This table holds calculated values for 11 films with (001) faces. It gives their work function and density of states near the Fermi level. r2SCAN in VASP 6.6.1 was used. Relaxation of the structures was done earlier, with PBE.

| crystal | crystal structure | film | work function (eV) | DOS within 0.2 eV of the Fermi level (states/eV per atom) |
|---|---|---|---|---|
| NiSi(001) | P2_13 | 9.0 Å | 4.81 | 0.305 |
| AlNi(001) | Pmmn | 5.1 Å | 3.85 | 0.523 |
| Co3Ni2Si10(001) | C2/m | 8.1 Å | 4.95 | 0.525 |
| LaNiBN(001) | P4/nmm | 14.9 Å | 2.17 | 0.528 |
| NiSbS(001) | P2_13 | 6.0 Å | 4.66 | 0.669 |
| TiGe2(001) | Fddd | 11.0 Å | 4.16 | 0.688 |
| NiAsSe(001) | P2_13 | 5.9 Å | 4.96 | 0.794 |
| Ti2N(001) | rutile | 7.6 Å | 3.12 | 0.861 |
| ZrNi(001) | Cmcm | 8.1 Å | 3.92 | 0.876 |
| WSi2(001) | I4/mmm | 3.9 Å | 4.59 | 0.967 |
| Nb2Au5(001) | – | 12 Å, Nb at the surface | 4.58 | 1.412 |

The largest value of the density of states near the Fermi level is 1.412 states/eV per atom, for Nb2Au5(001). The smallest is 0.305 states/eV per atom, for NiSi(001). There is no clear link between the work function and the density of states near the Fermi level here. For NiSbS(001), the work function is 4.66 eV and the density of states near the Fermi level is 0.669 states/eV per atom. For Nb2Au5(001), they are 4.58 eV and 1.412 states/eV per atom. So the work function matches closely, but the density of states near the Fermi level clearly differs.